I ran 12 crystals that contain iodine through GPAW at the PBEsol level. The table gives their density and Poisson's ratio. The mean atomic mass isn't a calculated result. It follows from the formula.

| crystal | structure | density (g/cm³) | mean atomic mass (u) | Poisson's ratio |
|---|---|---|---|---|
| Tl3IBr2 | P-6m2 | 6.793 | 150.0 | 0.368 |
| CsPbI3 | cubic perovskite | 4.933 | 144.2 | 0.310 |
| RbPbI3 | cubic perovskite | 4.578 | 134.7 | 0.322 |
| CsI | rock salt | 3.863 | 129.9 | 0.306 |
| CsCdI3 | cubic perovskite | 5.083 | 125.2 | 0.302 |
| Ag2PbAsI | P3m1 | 7.757 | 125.0 | 0.349 |
| RbSnI3 | cubic perovskite | 4.182 | 117.0 | 0.307 |
| Cs4IBr3 | Pm-3m | 3.780 | 112.3 | 0.303 |
| RbGeI3 | cubic perovskite | 4.466 | 107.8 | 0.266 |
| CsGeI2Cl | P4/mmm | 4.529 | 99.0 | 0.261 |
| KI | rock salt | 3.226 | 83.0 | 0.285 |
| KNaI2 | R-3m | 3.495 | 79.0 | 0.284 |

Of all these crystals, Tl3IBr2 has the highest Poisson's ratio and CsGeI2Cl the lowest. The values are 0.368 and 0.261. Poisson's ratio and mean atomic mass tend to go together. Where the Poisson's ratio is higher, the mean atomic mass is usually higher too.

Compare Ag2PbAsI with CsPbI3. Ag2PbAsI has a higher Poisson's ratio (0.349 against 0.310). Its mean atomic mass, though, is lower: 125.0 u against 144.2 u. The mean Poisson's ratio is 0.327 for the 3 crystals that contain lead. For all others it is 0.298. In RbGeI3 0.266, RbSnI3 0.307, RbPbI3 0.322, one element is replaced by the next one down its group. Each step raises the Poisson's ratio.